Density, lattice parameter a and band gap of crystals of space group P-4m2 that contain bismuth, calculated values

This entry collects the density, lattice parameter a and band gap of 9 crystals of space group P-4m2 that contain bismuth. The values are results of PBEsol calculations performed with the unnamed plane-wave code.

| crystal | density (g/cm³) | a (Å) | band gap (eV) |
|---|---|---|---|
| Bi2SCl2O | 6.96 | 4.1828 | 1.1 |
| Bi2I2NCl | 7.10 | 4.8900 | 0.0 |
| Bi2TeCl2O | 7.13 | 4.3826 | 0.3 |
| AlGa7Bi8 | 7.14 | 4.4861 | 0.0 |
| Bi2SeCl2O | 7.18 | 4.2708 | 0.8 |
| Ni2BiBr | 8.06 | 3.4490 | 0.0 |
| NbBiO4 | 8.25 | 3.5749 | 0.6 |
| BiSbO4 | 8.57 | 3.6502 | 0.0 |
| ZrTiCo2Bi2 | 10.11 | 4.2789 | 0.9 |

The band gap decreases at every step of the series Bi2SCl2O 1.1 eV, Bi2SeCl2O 0.8 eV, Bi2TeCl2O 0.3 eV, in which a single element is replaced by the next one down its group. Within this set of crystals, the lattice parameter a shows no evident dependence on the band gap.